## A table of crystals that contain silicon with their bulk modulus, shear modulus and volume per atom

The table lists 12 crystals that contain silicon with their bulk modulus, shear modulus and volume per atom, calculated with PET-MAD-S 1.6+D3(BJ) in UPET.

| crystal | structure | bulk modulus (GPa) | shear modulus (GPa) | volume per atom (Å³) |
|---|---|---|---|---|
| Si4GeC5 | I-4m2 | 206 | 173.2 | 10.55 |
| Al2SiO5 | Cmcm | 230 | 130.5 | 9.14 |
| Zn2SiGeN4 | Pc | 195 | 112.4 | 10.69 |
| Si2GePb3C6 | P31m | 129 | 83.5 | 14.38 |
| SiGe4SnN8 | Pm | 155 | 74.5 | 12.47 |
| HfPtSi | half-Heusler | 178 | 69.7 | 18.37 |
| Ti2Pt2SiGe | P-4m2 | 172 | 69.6 | 16.92 |
| Ti3Pt3SiGe2 | C222 | 170 | 68.7 | 17.03 |
| Ti2PdPtSiGe | Pmm2 | 155 | 64.1 | 16.78 |
| La6Ag2SiGeS14 | P3 | 65 | 31.1 | 22.62 |
| SrSiAs2 | I-42d | 53 | 21.3 | 24.86 |
| SiSe2 | I-42d | 29 | 19.3 | 25.26 |

Comparing any two crystals, the one with the higher shear modulus usually has the higher bulk modulus too. The tendency does not hold for Si2GePb3C6 and Ti2Pt2SiGe. Although Si2GePb3C6 has the higher shear modulus, 83.5 GPa compared with 69.6 GPa, its bulk modulus of 129 GPa is lower than the 172 GPa of Ti2Pt2SiGe. The highest bulk modulus belongs to Al2SiO5, at 230 GPa. The lowest belongs to SiSe2, at 29 GPa.